### A table of volume per atom and density for crystals that contain phosphorus

The following table gives 20 crystals that contain phosphorus together with their volume per atom and density, as obtained from PBEsol calculations run in VASP. Do not mistake the mean atomic mass for a computed property, because it comes straight from the formula of each crystal.

| crystal | structure | volume per atom (Å³) | mean atomic mass (u) | density (g/cm³) |
|---|---|---|---|---|
| Al8Sb4AsP3 | R3m | 24.973 | 54.4 | 3.6 |
| La4P3Se | Pm-3m | 26.768 | 90.9 | 5.6 |
| Na3Cu3P2 | Pmmm | 21.812 | 40.2 | 3.1 |
| LaRu2P2 | I4/mmm | 17.051 | 80.6 | 7.8 |
| Al3InP4 | R3m | 21.624 | 40.0 | 3.1 |
| Al3Ga2As4P | Imm2 | 22.306 | 55.1 | 4.1 |
| Ga3CuP2S2 | P-4m2 | 19.201 | 49.8 | 4.3 |
| AlGa2SbP4 | Amm2 | 20.953 | 51.5 | 4.1 |
| Al4As2PN | P-42m | 18.392 | 37.8 | 3.4 |
| TaP2 | C2/m | 15.576 | 81.0 | 8.6 |
| HfP | P6_3/mmc | 17.499 | 104.7 | 9.9 |
| Ba2TaPO6 | P4/mmm | 13.343 | 58.3 | 7.2 |
| La3ScP4 | Pm-3m | 24.829 | 73.2 | 4.9 |
| V3P2Se3 | P-62m | 15.747 | 56.5 | 6.0 |
| Ga4AsPN2 | Pm | 15.763 | 51.6 | 5.4 |
| Y3Sc3FeSbP | Pm | 21.832 | 67.8 | 5.2 |
| Al5SbAs5P | Cm | 23.416 | 55.2 | 3.9 |
| SrPt2BiP | I4mm | 21.641 | 143.5 | 11.0 |
| MgRh6P4 | P-6m2 | 13.529 | 69.6 | 8.5 |
| TiCrP | P-62m | 12.395 | 43.6 | 5.8 |

It helps to split the table in two. Of the crystals, 6 contain aluminium, and their mean density is 3.7 g/cm³, whereas the other crystals have a mean of 6.7 g/cm³. If you sort the table by density, you will find that a higher density generally means a higher mean atomic mass.

TiCrP and Al5SbAs5P are an example that does not fit. Although the density of TiCrP is higher (5.8 g/cm³, versus 3.9 g/cm³ for Al5SbAs5P), its mean atomic mass is lower (43.6 u, versus 55.2 u). Even with heavier atoms, Al5SbAs5P ends up less dense than TiCrP. Its volume per atom is 23.416 Å³, compared with 12.395 Å³ for TiCrP. As density is the ratio of mean atomic mass to volume per atom, the larger volume of Al5SbAs5P explains the result.